In this experiment the density of states near the Fermi level and defect formation energy of 14 hafnium vacancies were computed with r2SCAN, and VASP 6.6.1 was used for all runs. The table collects the results.

```
crystal    crystal structure                                              defect  DOS within 0.4 eV of the Fermi level (states/eV per atom)  defect formation energy (eV)
ZrHfC2                  R-3m                        Hf vacancy, cell of 27 atoms                                                        0.3                         9.861
Hf2NbC3               I4/mmm                        Hf vacancy, cell of 29 atoms                                                        0.2                         7.791
HfTi3C2N2               Pmmm                        Hf vacancy, cell of 31 atoms                                                        0.3                         6.765
HfNbAlC                P-3m1                        Hf vacancy, cell of 31 atoms                                                        0.5                         5.985
ScHf6N8                Fm-3m                        Hf vacancy, cell of 29 atoms                                                        0.1                         5.204
Hf6C5                   C2/m          Hf vacancy (site 2 of 2), cell of 32 atoms                                                        0.3                         5.026
ZrHf2CN2                P3m1  Hf vacancy (next to 3 C and 3 N), cell of 23 atoms                                                        0.2                         4.556
HfCoNiSi2               C2/m                        Hf vacancy, cell of 29 atoms                                                        0.6                         3.826
SrHfSb2                 R-3m                        Hf vacancy, cell of 27 atoms                                                        0.4                         3.667
Hf3ZnN                  Cmcm         Hf vacancy (14-fold site), cell of 29 atoms                                                        0.6                         3.663
Hf2Pd                 I4/mmm                        Hf vacancy, cell of 26 atoms                                                        0.8                         3.595
HfP                 P6_3/mmc                        Hf vacancy, cell of 31 atoms                                                        0.3                         3.199
HfMoCN                  P3m1                        Hf vacancy, cell of 35 atoms                                                        0.3                         2.637
HfB2                  P6/mmm                        Hf vacancy, cell of 53 atoms                                                        0.1                         2.036
```

In the defect formation energy column, the top value is found for the Hf vacancy in ZrHfC2 and the bottom value for the Hf vacancy in HfB2, 9.861 eV and 2.036 eV respectively. For this set of crystals, knowing the density of states near the Fermi level says little about the defect formation energy.